The following table gives the calculated band gap, mean nearest-neighbour distance and surface energy for each of 10 films with (001) faces that contain zinc. All values were obtained with PBEsol in Quantum ESPRESSO 7.5.

| crystal | crystal structure | film | band gap (eV) | mean nearest-neighbour distance (Å) | surface energy (J/m²) |
|---|---|---|---|---|---|
| Zn(001) | fcc | 7.7 Å | 0.0 | 2.70 | 1.07 |
| ZnSnSb2(001) | P-4m2 | 4.7 Å | 0.0 | 2.88 | 0.22 |
| CaZnAg(001) | C2/m | 21.1 Å | 0.0 | 2.76 | 0.70 |
| ZnBeHg2(001) | P2_1 | 12.6 Å | 0.0 | 2.39 | 0.42 |
| ZnPt(001) | P2_13 | 9.7 Å | 0.0 | 2.53 | 1.48 |
| ZnO(001) | rock salt | 6.4 Å | 0.8 | 2.12 | 0.76 |
| SrZnO2(001) | Pnma | 5.6 Å | 2.3 | 2.00 | 0.89 |
| Ta2ZnO6(001) | P4_2/mnm | 18.3 Å | 2.4 | 1.93 | 2.03 |
| ZnSiO3(001) | C2/m | 5.5 Å | 2.5 | 1.77 | 0.91 |
| NaZnF3(001) | Pnma | 10.8 Å | 3.8 | 2.05 | 0.50 |

Averaged over the 4 crystals that contain oxygen, the band gap is 2.0 eV. For the remaining crystals the mean is 0.6 eV. A larger mean nearest-neighbour distance is generally accompanied by a smaller band gap in this table. The tendency does not hold in every case. Compare NaZnF3(001) and Ta2ZnO6(001): the former has the larger mean nearest-neighbour distance (2.05 Å against 1.93 Å), but its band gap is larger (3.8 eV against 2.4 eV).